Crystals that contain calcium and their calculated Debye temperature, longitudinal speed of sound and band gap

Listed here are 8 crystals that contain calcium together with their Debye temperature, longitudinal speed of sound and band gap, which were computed with PBEsol using the unnamed code.

| crystal | elastic Debye temperature (K) | longitudinal speed of sound (km/s) | band gap (eV) |
|---|---|---|---|
| CaWS4 (I4_1/a) | 208.64 | 3.8 | 0.8 |
| Ca4In4Sb3As (R3m) | 236.25 | 3.8 | 0.3 |
| Ca3SiSe (Imma) | 244.57 | 4.6 | 0.4 |
| CaMnF6 (Fm-3m) | 401.99 | 6.0 | 2.4 |
| Sr4CaO5 (I4/m) | 467.85 | 6.1 | 3.3 |
| Ca3NbO4 (Pm-3m) | 627.42 | 7.6 | 0.0 |
| BaCaTi2O6 (Fm-3m) | 683.80 | 8.1 | 1.8 |
| CaMg5N4 (C2) | 671.50 | 8.2 | 1.1 |

The Debye temperature is highest for BaCaTi2O6, at 683.80 K, and lowest for CaWS4, at 208.64 K. The Debye temperature and the longitudinal speed of sound tend to rise together: where the Debye temperature is higher, the longitudinal speed of sound is mostly higher too.

This is not without exceptions. BaCaTi2O6, whose Debye temperature of 683.80 K is higher than that of CaMg5N4 (671.50 K), has a longitudinal speed of sound of 8.1 km/s, which is lower than the 8.2 km/s of CaMg5N4. Averaged over the 3 entries that contain oxygen, the Debye temperature is 593.02 K, compared with 352.59 K for the rest.

Measured band gaps are usually larger than the ones PBEsol gives.